**Shear modulus, formation energy, elastic constant C12 and elastic constant C13 across crystals that contain tantalum**

For this table we took 10 crystals that contain tantalum and ran PBEsol calculations in the unnamed plane-wave code to get their shear modulus, formation energy, elastic constant C12 and elastic constant C13.

| crystal | structure | shear modulus (GPa) | formation energy (eV/atom) | C12 (GPa) | C13 (GPa) |
|---|---|---|---|---|---|
| Y4TaN5 | I4 | 132.2 | -1.722 | 99.00 | 75.25 |
| TaPt2Mo5 | P-4m2 | 98.9 | -0.190 | 167.74 | 159.07 |
| Ta8W | I4/mmm | 79.0 | -0.016 | 170.32 | 164.79 |
| TaNbMoP3 | P3m1 | 134.0 | -0.949 | 117.70 | 169.10 |
| Ta2Al5Ag | P4/mmm | 74.4 | -0.103 | 130.65 | 87.09 |
| Ba5Ta2Nb2O15 | P-3m1 | 64.2 | -3.076 | 82.38 | 73.68 |
| TiTaCu | P4/nmm | 66.3 | -0.075 | 135.16 | 127.82 |
| TaAl2Ru | I-4m2 | 64.2 | -0.323 | 158.76 | 160.98 |
| Ta2NbP3 | P-62c | 53.9 | -0.431 | 142.91 | 130.89 |
| TaWSi2Ge2 | P4mm | 157.6 | -0.299 | 141.19 | 97.51 |

There was a rough trend: a higher elastic constant C12 tended to come with a higher formation energy. An exception we marked was TaAl2Ru. Its elastic constant C12 of 158.76 GPa was higher than the 130.65 GPa of Ta2Al5Ag, but its formation energy of -0.323 eV/atom came out lower than the -0.103 eV/atom of Ta2Al5Ag. When we split the table, the 3 crystals that contain niobium averaged a formation energy of -1.485 eV/atom and the rest one of -0.390 eV/atom. Looking down the formation energy column, Ta8W came out on top with -0.016 eV/atom, while Ba5Ta2Nb2O15 was at the other end with -3.076 eV/atom.